Listed below are lattice parameter c, band gap and mean nearest-neighbour distance of 11 crystals of space group I4/mcm that contain lead. Every value was calculated with r2SCAN using the unnamed plane-wave code.

| crystal | c (Å) | band gap (eV) | mean nearest-neighbour distance (Å) |
|---|---|---|---|
| BePbS2 | 6.07 | 0.00 | 2.3922 |
| ZnPbTe2 | 7.11 | 0.19 | 2.8809 |
| ZnPbS2 | 6.50 | 0.00 | 2.5683 |
| PbS2 | 7.55 | 0.28 | 2.4177 |
| HfPbO3 | 8.33 | 2.64 | 2.1955 |
| MgPbS2 | 6.67 | 0.34 | 2.6479 |
| ZnPbSe2 | 6.73 | 0.00 | 2.6868 |
| PtPb2 | 5.84 | 0.00 | 2.9747 |
| CdPbS2 | 6.87 | 0.37 | 2.7286 |
| HgPbS2 | 6.99 | 0.46 | 2.7490 |
| CoPb2 | 5.67 | 0.00 | 2.8359 |

In most cases, the lattice parameter c is larger where the band gap is larger. Against the trend, the lattice parameter c of MgPbS2 (6.67 Å) is smaller than that of ZnPbTe2 (7.11 Å), even though the band gap of MgPbS2 is larger, 0.34 eV against 0.19 eV. In CdPbS2 versus PbS2 the tendency breaks down too. Although CdPbS2 has the larger band gap, at 0.37 eV against 0.28 eV, the lattice parameter c of CdPbS2 (6.87 Å) is smaller than that of PbS2 (7.55 Å).